The table below has 8 point defects in crystals that contain cobalt in it. The columns are distance to the site's neighbours, change in volume per atom and density of states near the Fermi level. None of it is measured. It all comes from HSEsol runs in the unnamed plane-wave code.

| crystal | crystal structure | defect | mean distance to neighbours (Å) | change in volume (%) | DOS within 0.4 eV of the Fermi level (states/eV per atom) |
|---|---|---|---|---|---|
| ScZr3Co8 | R3m | Lu-doped, cell of 48 atoms | 2.852 | 0.47 | 0.8 |
| CoSn2 | I4/mcm | Pb-doped, cell of 24 atoms | 3.119 | 0.83 | 0.3 |
| Hf4Co7Ge6 | Im-3m | Ir-doped, cell of 34 atoms | 2.523 | 0.99 | 0.3 |
| AlCo2Si2 | P-3m1 | Cu-doped, cell of 30 atoms | 2.484 | 1.15 | 0.2 |
| V3Co | Pm-3n | Pt-doped, cell of 32 atoms | 2.609 | 1.57 | 0.6 |
| FeCo2Si | Heusler | Pt-doped, cell of 32 atoms | 2.515 | 2.64 | 0.1 |
| CoSi2 | fluorite | Mo-doped, cell of 24 atoms | 2.499 | 2.78 | 0.2 |
| CoPtO2 | R-3m | In-doped, cell of 28 atoms | 2.070 | 4.22 | 0.1 |

For the distance to the site's neighbours, the two ends are Pb-doped CoSn2 at 3.119 Å and In-doped CoPtO2 at 2.070 Å. Put the distance to the site's neighbours next to the density of states near the Fermi level. Mostly, when one goes up, so does the other. Here's an exception. The distance to the site's neighbours of Pt-doped FeCo2Si, 2.515 Å, is larger than the 2.484 Å of Cu-doped AlCo2Si2. Even so, the density of states near the Fermi level of Pt-doped FeCo2Si is lower: 0.1 states/eV per atom, where Cu-doped AlCo2Si2 has 0.2 states/eV per atom.